## Summary of elastic constant C12 and volume per atom for crystals that contain scandium

Calculations with PET-MAD-S 1.6 in UPET were carried out for 15 crystals that contain scandium, and the resulting elastic constant C12 and volume per atom are collected below.

| crystal | C12 (GPa) | volume per atom (Å³) |
|---|---|---|
| ScAl2GaN4 (R-3m) | 131.9 | 9.25 |
| ScVC2 (R-3m) | 114.5 | 10.49 |
| Sc3TiN4 (Pm-3m) | 104.3 | 10.79 |
| Sc2InN3 (P-3m1) | 101.7 | 11.69 |
| Sc2CN (P4/mmm) | 127.0 | 11.98 |
| LaScAlN3 (P3m1) | 122.6 | 12.34 |
| Sc2AgSiN4 (P-6m2) | 190.6 | 12.45 |
| ScInN2 (R3m) | 103.1 | 15.08 |
| ScRu (CsCl type) | 75.2 | 16.31 |
| Sc2AlAg (F-43m) | 85.8 | 19.19 |
| YSc2InAs4 (I4/mmm) | 33.6 | 22.49 |
| ScAlIn4As5N (P3m1) | 47.9 | 25.06 |
| Sc2SnSe4 (I-4m2) | 38.5 | 25.27 |
| Lu2ScTl9 (P-3m1) | 42.9 | 25.33 |
| ScAlAs2 (P3m1) | 45.3 | 25.68 |

For ScAlAs2, a volume per atom of 25.68 Å³ is obtained, the largest in the table. The smallest, 9.25 Å³, is obtained for ScAl2GaN4. A larger volume per atom mostly goes with a lower elastic constant C12. The tendency does not hold for Sc2AgSiN4 compared with ScVC2. With volume per atom values of 12.45 Å³ and 10.49 Å³, their elastic constants C12 are 190.6 GPa and 114.5 GPa, so the elastic constant C12 of Sc2AgSiN4 is higher. If the table is divided, the 3 crystals that contain arsenic give a mean volume per atom of 24.41 Å³, and the others give 15.01 Å³.

Calculations of this kind do not show whether all of these crystals can be made, and some of them exist only on paper.